You'll find 7 crystals that contain aluminium listed below together with their maximum zone-centre phonon frequency without LO shift, Poisson's ratio, elastic constant C13 and density, each calculated with PBEsol using the unnamed plane-wave code.

| crystal | max. phonon at Γ, no LO shift (cm⁻¹) | Poisson's ratio | C13 (GPa) | density (g/cm³) |
|---|---|---|---|---|
| AlNi2AgTe4 (I-42m) | 303 | 0.42 | 60.8 | 6.1 |
| TiNbAl2Ru4 (R-3m) | 323 | 0.30 | 164.9 | 8.9 |
| TaAlCoNi (P4mm) | 339 | 0.30 | 162.0 | 10.7 |
| Al3CoNiPt (P4mm) | 367 | 0.33 | 171.5 | 8.8 |
| Sc2Al4FeGe2 (I4/mmm) | 399 | 0.26 | 58.7 | 4.4 |
| AlInO3 (R3c) | 675 | 0.26 | 92.3 | 6.2 |
| ScAlBi2O6 (P4/mmm) | 787 | 0.27 | 102.1 | 8.3 |

In most cases a higher density goes with a higher elastic constant C13, although there are exceptions. TaAlCoNi has a higher density than Al3CoNiPt (10.7 g/cm³ against 8.8 g/cm³), but its elastic constant C13, 162.0 GPa, is lower than that of Al3CoNiPt, 171.5 GPa. Al3CoNiPt has the highest elastic constant C13 in the table, at 171.5 GPa, and Sc2Al4FeGe2 the lowest, at 58.7 GPa.

Whether all of these crystals can be made is not something calculations like these can settle. Some of them exist only on paper.